Using r2SCAN as implemented in the unnamed code, the band gap and mean nearest-neighbour distance were computed for 8 films with (11-20) faces. The table summarizes these values.

```
crystal           crystal structure                    film  band gap (eV)  mean nearest-neighbour distance (Å)
NiAs(11-20)               NiAs type                   7.3 Å           0.00                               2.3258
CoNiSi3Ge(11-20)                  –  8 Å, Co at the surface           0.00                               2.3207
ZrTa2C3(11-20)                P-3m1                   9.6 Å           0.00                               2.1719
Ta2BP(11-20)                   R-3m                   6.7 Å           0.00                               2.2664
MoP(11-20)                  WC type                  11.2 Å           0.00                               2.4188
InBSbN(11-20)                   R3m                   5.4 Å           0.00                               1.8241
SrCuAs(11-20)              P6_3/mmc                   8.4 Å           0.78                               2.5799
GaInAs2(11-20)                  R3m                  10.4 Å           1.10                               2.4883
```

In general, the band gap is larger where the mean nearest-neighbour distance is larger, with some exceptions. The comparison of SrCuAs(11-20) with GaInAs2(11-20) runs against this pattern. Although SrCuAs(11-20) has a larger mean nearest-neighbour distance (2.5799 Å versus 2.4883 Å), its band gap of 0.78 eV is smaller than that of GaInAs2(11-20) (1.10 eV).